**Formation energy, density and mean nearest-neighbour distance computed for crystals of four elements**

The following table reports the formation energy, density and mean nearest-neighbour distance of 13 crystals of four elements. All values were computed at the TPSS level with VASP 6.6.1.

| crystal | structure | formation energy (eV/atom) | density (g/cm³) | mean nearest-neighbour distance (Å) |
|---|---|---|---|---|
| Cs2CaV4O12 | P4/mmm | −2.4433 | 3.4 | 1.90 |
| Li5ZrAs2N | P4/mmm | −0.7998 | 3.5 | 2.26 |
| Cs2CdHgCl6 | Fm-3m | −1.3491 | 4.3 | 2.88 |
| Al2In4As3P3 | Cm | −0.2947 | 4.5 | 2.50 |
| SrGaCuP2 | I-4m2 | −0.5826 | 4.9 | 2.60 |
| Ba2AlOsS6 | Fm-3m | −1.0149 | 5.3 | 2.58 |
| Sr2TiNbO6 | P4/mmm | −3.0813 | 5.4 | 2.16 |
| Ca2SnPbO6 | P4/mmm | −1.8543 | 5.8 | 2.21 |
| Sr2HfTiO6 | Fm-3m | −3.3179 | 6.3 | 2.15 |
| Ba2TaBiO6 | Fm-3m | −2.5920 | 7.9 | 2.24 |
| BaTaNO2 | P4/mmm | −2.3744 | 8.7 | 2.23 |
| PdPtSiGe | Pmc2_1 | −0.5053 | 10.7 | 2.45 |
| ZrHf2CN | R3m | −1.1622 | 10.7 | 2.24 |

For most of the crystals, a larger mean nearest-neighbour distance goes together with a higher formation energy. One departure from the trend involves Cs2CdHgCl6 and PdPtSiGe: Cs2CdHgCl6 has the larger mean nearest-neighbour distance of the two (2.88 Å versus 2.45 Å) but the lower formation energy (−1.3491 eV/atom versus −0.5053 eV/atom). A similar mean nearest-neighbour distance does not imply a similar formation energy, as Li5ZrAs2N (2.26 Å, −0.7998 eV/atom) and BaTaNO2 (2.23 Å, −2.3744 eV/atom) show.